We tabulate the maximum zone-centre phonon frequency without LO shift, mean nearest-neighbour distance and minimum direct gap for 10 crystals of space group P2/m. Every entry was calculated. The method is r2SCAN, and the program is the unnamed code.

| crystal | max. phonon at Γ, no LO shift (cm⁻¹) | mean nearest-neighbour distance (Å) | minimum direct gap (eV) |
|---|---|---|---|
| ZrTi3O8 | 804.74 | 1.97 | 2.40 |
| ZrHf3Se8 | 260.91 | 2.64 | 0.34 |
| ZrHf3O8 | 795.86 | 2.09 | 4.33 |
| LuYF6 | 467.94 | 2.22 | 7.61 |
| SiGe3 | 461.16 | 2.41 | 0.31 |
| ZrHf3S8 | 412.30 | 2.52 | 0.85 |
| LuScF6 | 518.43 | 2.14 | 5.43 |
| FeRuS4 | 463.01 | 2.25 | 1.51 |
| LaLuF6 | 455.69 | 2.27 | 7.12 |
| LiLaZrTiO6 | 797.06 | 2.09 | 2.77 |

The highest maximum zone-centre phonon frequency without LO shift belongs to ZrTi3O8, with 804.74 cm⁻¹. The lowest belongs to ZrHf3Se8, with 260.91 cm⁻¹. The mean nearest-neighbour distance mostly falls as the maximum zone-centre phonon frequency without LO shift grows. A few crystals may break this pattern.

An exception: SiGe3 has a maximum zone-centre phonon frequency without LO shift of 461.16 cm⁻¹, above the 455.69 cm⁻¹ of LaLuF6. Its mean nearest-neighbour distance, 2.41 Å, is larger than the 2.27 Å of LaLuF6. Split the table by whether the crystals contain oxygen. The 3 that do have a mean maximum zone-centre phonon frequency without LO shift of 799.22 cm⁻¹. The rest have 434.21 cm⁻¹.